Computed minimum direct gap and effective electron mass of crystals of space group R-3

Below are 8 crystals of space group R-3. Their minimum direct gap and effective electron mass come from PW91 calculations carried out in SIESTA 5.4.2. Each crystal structure had been relaxed with PBEsol beforehand.

| crystal | minimum direct gap (eV) | electron mass (mₑ) |
|---|---|---|
| TlAgGe2O6 | 0.51 | 0.3 |
| TaNbCu2O6 | 0.61 | 0.6 |
| BaV2Ni2O8 | 1.18 | 4.7 |
| Li2NbBiO6 | 1.66 | 0.7 |
| Ti3SnO8 | 1.88 | 1.5 |
| ScAgGe2O6 | 2.15 | 0.4 |
| Li2TaNbO6 | 2.96 | 0.6 |
| Li2NbSbO6 | 3.16 | 0.7 |

The effective electron mass does not follow the minimum direct gap in any clear way here. BaV2Ni2O8 has the largest effective electron mass in the table, 4.7 mₑ, and TlAgGe2O6 the smallest, 0.3 mₑ.

These results say nothing about whether each crystal can be made. Several exist only as calculated structures.